This table holds calculated mean nearest-neighbour distance and surface energy for 14 films with (110) faces. The method was PET-OMat-S, and the program was UPET.

| crystal | crystal structure | film | mean nearest-neighbour distance (Å) | surface energy (J/m²) |
|---|---|---|---|---|
| TiAlNiRu(110) | P4mm | 6.5 Å | 2.512 | 1.918 |
| InCo(110) | CsCl type | 8.7 Å | 2.667 | 1.020 |
| Ti2N(110) | I4_1/amd | 4.4 Å | 1.967 | 2.541 |
| ZnCu(110) | CsCl type | 8.4 Å | 2.573 | 1.101 |
| Pb5TeS4(110) | I4/m | 6.7 Å | 2.763 | 0.277 |
| CoNiSe4(110) | P2/m | 11.6 Å | 2.376 | 0.308 |
| Ti(110) | fcc | 22.9 Å | 2.855 | 1.769 |
| NbAlNi2(110) | Heusler | 4.2 Å | 2.449 | 1.820 |
| V2RuMo(110) | Heusler | 6.4 Å | 2.560 | 2.749 |
| LiAl2Ni(110) | Heusler | 8.3 Å | 2.503 | 1.190 |
| ZnRu2Si(110) | P4/mmm | 6.2 Å | 2.505 | 1.802 |
| TiNbAl2Ru(110) | I4mm | 4.3 Å | 2.567 | 1.616 |
| AlP(110) | zinc blende | 17.5 Å | 2.366 | 0.890 |
| FeW3(110) | Fm-3m | 6.5 Å | 2.608 | 2.751 |

Of all entries, FeW3(110) has the highest surface energy (2.751 J/m²) and Pb5TeS4(110) the lowest (0.277 J/m²). Surface energy and mean nearest-neighbour distance show no clear relation in this table.